# Crystals of space group P4/nmm: calculated band gap, formation energy and mean nearest-neighbour distance

In the table that follows, each of 7 crystals of space group P4/nmm is listed with its band gap, formation energy and mean nearest-neighbour distance, as calculated in VASP 6.6.1 with rev-vdW-DF2.

| crystal | band gap (eV) | formation energy (eV/atom) | mean nearest-neighbour distance (Å) |
|---|---|---|---|
| FeTe | 0.0 | −0.0382 | 2.567 |
| GeSnSe2 | 0.0 | −0.1656 | 2.799 |
| Ta2Te | 0.0 | −0.1979 | 2.884 |
| ZnPtO2 | 0.8 | −0.6385 | 2.061 |
| CaGeCl4 | 3.0 | −1.5885 | 2.636 |
| CaSnCl4 | 2.8 | −1.6915 | 2.750 |
| CaPbCl4 | 3.1 | −1.7282 | 2.793 |

There is a general tendency for the formation energy to be lower in crystals whose band gap is larger, even if not every pair follows it. CaGeCl4 and CaSnCl4 go against this tendency. CaGeCl4 has the larger band gap (3.0 eV against 2.8 eV), yet its formation energy is higher: −1.5885 eV/atom against −1.6915 eV/atom. Along CaGeCl4 3.0 eV, CaSnCl4 2.8 eV, CaPbCl4 3.1 eV, where only one element is exchanged for its neighbour in the same group, the band gap changes direction along the way. The 3 crystals that contain calcium have a mean band gap of 3.0 eV, while the others average 0.2 eV.